Computed band gaps: crystals that contain zirconium

For 7 crystals that contain zirconium, band gaps were calculated with G0W0@PBE, using VASP. All geometries come from an earlier relaxation with PBE+D3(BJ). Mean atomic mass is fixed by the formula, so it is not a result of these calculations.

```json
[
  {"crystal": "ZrPtSe2S2", "structure": "Pm", "band gap (eV)": 0.91, "mean atomic mass (u)": 84.7},
  {"crystal": "ZrIN", "structure": "Pmmn", "band gap (eV)": 2.63, "mean atomic mass (u)": 77.4},
  {"crystal": "SrZrI2O2", "structure": "P4mm", "band gap (eV)": 2.79, "mean atomic mass (u)": 77.4},
  {"crystal": "ZrBrN", "structure": "Pmmn", "band gap (eV)": 2.88, "mean atomic mass (u)": 61.7},
  {"crystal": "ZrNCl", "structure": "Pmmn", "band gap (eV)": 2.96, "mean atomic mass (u)": 46.9},
  {"crystal": "ZrHfSi2O8", "structure": "Amm2", "band gap (eV)": 4.63, "mean atomic mass (u)": 37.8},
  {"crystal": "ZrMo2O8", "structure": "P-3m1", "band gap (eV)": 4.94, "mean atomic mass (u)": 37.4}
]
```

The largest band gap belongs to ZrMo2O8 (4.94 eV), the smallest to ZrPtSe2S2 (0.91 eV). Crystals with a larger band gap mostly have a lower mean atomic mass. Split by whether they contain oxygen, the crystals give mean band gap values of 4.12 eV (3 crystals) and 2.34 eV (the rest).